The table lists the band gap, effective electron mass, volume per atom and effective hole mass of 12 crystals that contain chlorine, calculated with PBEsol in VASP.

| crystal | structure | band gap (eV) | electron mass (mₑ) | volume per atom (Å³) | hole mass (mₑ) |
|---|---|---|---|---|---|
| RbAuCl3 | C2/m | 0.57 | 0.200 | 28.4 | 0.4 |
| CsKPb2Cl6 | P4/mmm | 1.84 | 0.255 | 35.2 | 0.2 |
| Ag6HgCl8 | Fm-3m | 0.76 | 0.288 | 21.6 | 0.7 |
| Rb4Br3Cl | Pm-3m | 4.35 | 0.379 | 39.0 | 1.4 |
| NaCl | rock salt | 5.02 | 0.389 | 21.9 | 1.2 |
| Cs2InAgCl2F4 | I4/mmm | 2.04 | 0.452 | 22.6 | 1.3 |
| TlPbBrCl2 | Pmma | 1.95 | 0.453 | 35.5 | 0.4 |
| Ba2Cl3F | Pn-3m | 5.50 | 0.474 | 29.0 | 1.3 |
| NaAsNCl | R3m | 1.14 | 0.532 | 15.8 | 0.7 |
| Cu3TeS3Cl | R3m | 0.75 | 0.583 | 19.4 | 0.8 |
| Cs2LiInCl6 | R-3m | 3.35 | 0.716 | 27.4 | 1.6 |
| Cs3Sb2Cl9 | P321 | 2.16 | 0.865 | 32.5 | 0.9 |

The band gap ranges from 0.57 eV for RbAuCl3 to 5.50 eV for Ba2Cl3F. Crystals with larger effective hole masses mostly have larger band gaps as well. The trend does not always hold. Cu3TeS3Cl has a larger effective hole mass than TlPbBrCl2 (0.8 mₑ against 0.4 mₑ), yet its band gap is smaller: 0.75 eV compared with 1.95 eV.